This section collects mean nearest-neighbour distance, formation energy and density for 8 crystals that contain germanium. All values are my own PET-OMat-S results from UPET.

```
crystal     structure  mean nearest-neighbour distance (Å)  formation energy (eV/atom)  density (g/cm³)
Si6GeSn           R3m                                 2.42                        0.08              3.3
NbSi5Ge3C3       P3m1                                 2.17                        0.17              4.5
Ge2BiSbS5          Cm                                 2.53                       -0.23              4.7
Ge2Sb2Se5          Cm                                 2.64                       -0.22              5.3
Zr2Si3Ge           C2                                 2.68                       -0.55              5.5
Ge3C2              Cm                                 1.94                        0.59              5.7
YTlGe            Cmcm                                 3.02                       -0.40              8.3
Hf3GeSnC3        P3m1                                 2.22                        0.10              8.7
```

I see a general tendency for the mean nearest-neighbour distance to decrease as the formation energy increases. Ge2Sb2Se5 goes against this. Its formation energy is higher than that of Ge2BiSbS5 (-0.22 eV/atom against -0.23 eV/atom), yet its mean nearest-neighbour distance is larger (2.64 Å against 2.53 Å). I find the largest value of formation energy for Ge3C2, 0.59 eV/atom, and the smallest for Zr2Si3Ge, -0.55 eV/atom.

Whether all of these crystals can be made is not something these calculations show. Some of them exist only on paper.